The following table gives band gap, density and mean nearest-neighbour distance for 8 crystals of space group I4_1/amd. The values were obtained from SCAN+rVV10 calculations performed with VASP 6.6.1.

\begin{tabular}{lrrr}
\hline
crystal & band gap (eV) & density (g/cm³) & mean nearest-neighbour distance (Å) \\
\hline
CaHfN2 & 0.428 & 8.064 & 2.2049 \\
MgHfN2 & 1.129 & 8.775 & 2.1807 \\
HfZnN2 & 1.358 & 10.169 & 2.1714 \\
SnO2 & 2.253 & 6.160 & 2.0509 \\
TiO2 & 2.522 & 3.892 & 1.9329 \\
BiVO4 & 2.801 & 6.301 & 1.8251 \\
LaVO4 & 3.396 & 4.679 & 1.8364 \\
ZrO2 & 4.483 & 4.777 & 2.0687 \\
\hline
\end{tabular}

The table shows mean nearest-neighbour distance and band gap moving in opposite directions: where the mean nearest-neighbour distance is larger, the band gap is mostly smaller. The tendency does not hold for ZrO2 and TiO2. Although ZrO2 has a larger mean nearest-neighbour distance (2.0687 Å, against 1.9329 Å for TiO2), its band gap of 4.483 eV is larger than the 2.522 eV of TiO2.